Densities of states near the Fermi level of crystals that contain lead

For 10 crystals that contain lead, the densities of states near the Fermi level were calculated with LDA using FLEUR MaX-R8.1, and the results are collected in the table below. Note on method: the structures were relaxed with PBEsol ahead of, and independently of, the calculations reported here. Of the quantities tabulated, only the mean atomic mass is obtained from the formula rather than calculated.

| crystal | structure | mean atomic mass (u) | DOS within 0.2 eV of the Fermi level (states/eV per atom) |
|---|---|---|---|
| Ti2SnPbS6 | P4/mmm | 61.4 | 0.32 |
| La2GePbO6 | P4/mmm | 65.4 | 0.58 |
| TiRuPb2O6 | P4/mmm | 65.9 | 0.37 |
| TiRuPb2O6 | I4/m | 65.9 | 0.56 |
| CaTi2Pb2 | P4/nmm | 110.0 | 1.70 |
| Rh3Pb2S2 | R-3m | 112.5 | 0.51 |
| LaInRh2Pb | I4mm | 133.3 | 0.60 |
| SrPb | Cmcm | 147.4 | 0.44 |
| CaPb2Bi2 | P-3m1 | 174.5 | 0.43 |
| AuPb4 | Ccce | 205.2 | 0.50 |

In this table the density of states near the Fermi level and the mean atomic mass vary without any obvious connection to one another. In terms of density of states near the Fermi level, CaTi2Pb2 (1.70 states/eV per atom) and Ti2SnPbS6 (0.32 states/eV per atom) mark the two ends of the range.

Whether every one of these crystals can actually be made is not something these calculations show. Some are known only on paper.